# Computed effective hole mass, mean nearest-neighbour distance, formation energy and minimum direct gap of crystals that contain yttrium

The table lists effective hole mass, mean nearest-neighbour distance, formation energy and minimum direct gap for 14 crystals that contain yttrium. All values were calculated with r2SCAN in VASP 6.6.1.

```
crystal    structure  hole mass (mₑ)  mean nearest-neighbour distance (Å)  formation energy (eV/atom)  minimum direct gap (eV)
La2YTaO7        Cmmm            2.04                                 2.15                     −3.6389                      3.8
Y2Mg3P4        P-43m            0.59                                 2.65                     −0.9310                      2.1
YBiO3          P-3m1            0.98                                 2.33                     −2.5315                      2.7
Y6ScAlN8        R-3m            0.43                                 2.36                     −1.8727                      1.2
YCuS2           R-3m            0.63                                 2.27                     −1.5376                      2.6
LaLu2YO6      P4/mmm            0.89                                 2.27                     −3.2635                      1.5
YSc5N6          C2/m            0.35                                 2.26                     −2.1493                      0.7
Na3SrYSe4      P-43m            1.27                                 2.84                     −1.4932                      3.1
YSc4InN6        C2/m            0.48                                 2.24                     −1.7661                      1.9
Li2YScS4        C2/m            0.83                                 2.61                     −2.0872                      2.3
Y2Sc2InN5        R3m            0.44                                 2.33                     −1.6438                      1.7
Y2TaNbO8        Immm            2.27                                 2.02                     −3.4007                      2.9
Y3Sc2BN6        P3m1            0.40                                 2.27                     −1.3551                      1.3
YSc3AlN5          Cm            0.43                                 2.17                     −1.8950                      1.6
```

On the whole, minimum direct gap follows effective hole mass: where the effective hole mass is larger, the minimum direct gap tends to be larger. LaLu2YO6 and Y2Mg3P4 go against this: LaLu2YO6 has the larger effective hole mass of the two (0.89 mₑ against 0.59 mₑ), yet its minimum direct gap is smaller, 1.5 eV against 2.1 eV. La2YTaO7 and YSc5N6 mark the two ends of the range in minimum direct gap, with 3.8 eV and 0.7 eV.